# Band gaps of crystals that contain phosphorus

Below are band gaps of 10 crystals that contain phosphorus, calculated with AM05 using ABINIT. Geometries come from an earlier relaxation with r2SCAN. The mean atomic mass column is taken from the formula, not calculated.

```
crystal     structure  mean atomic mass (u)  band gap (eV)
B2PN            P-4m2                    17           0.38
B2SbP           P-4m2                    44           0.52
Y3Sc3FeP2        Amm2                    58           0.00
AlPO4          P6_422                    20           5.77
NaLi2P        Heusler                    17           1.36
BaPd2P2        P4/mmm                    82           0.00
Y3Sc3FeSbP         Pm                    68           0.00
Ca2SnPBr3      P4/mmm                    67           0.00
AlInAsP           R3m                    62           1.17
Al3Ga2P4N        Imm2                    36           0.73
```

The 3 crystals that contain aluminium have a mean band gap of 2.56 eV, the others 0.32 eV. Where the band gap is larger, the mean atomic mass is mostly lower. AlInAsP and B2PN go against this: AlInAsP has the larger band gap (1.17 eV vs 0.38 eV), yet its mean atomic mass is higher (62 u vs 17 u).

AM05 usually underestimates band gaps compared with measurement.